The following table gives the density, band gap and elastic constant C33 of 6 crystals of space group P-4m2 that contain oxygen. Every value in it was calculated with PBE in VASP 6.6.1.

| crystal | density (g/cm³) | band gap (eV) | C33 (GPa) |
|---|---|---|---|
| Rb3K3Cu2O2 | 2.659 | 0.2 | 33.2 |
| Rb3K3Ag2O2 | 3.037 | 0.2 | 31.8 |
| MgZnO2 | 4.117 | 1.9 | 141.2 |
| ZnCuO2 | 5.517 | 0.0 | 161.1 |
| Cu2SeO | 5.921 | 0.0 | 204.3 |
| ZrHfO4 | 8.113 | 4.3 | 264.1 |

As a rough rule, the higher the density, the higher the elastic constant C33, with some exceptions. Not every pair fits. For Rb3K3Ag2O2 and Rb3K3Cu2O2 the density is 3.037 g/cm³ and 2.659 g/cm³, the elastic constant C33 31.8 GPa and 33.2 GPa, so Rb3K3Ag2O2 has the lower elastic constant C33 in spite of its higher density. I find the highest elastic constant C33 for ZrHfO4, at 264.1 GPa, and the lowest for Rb3K3Ag2O2, at 31.8 GPa.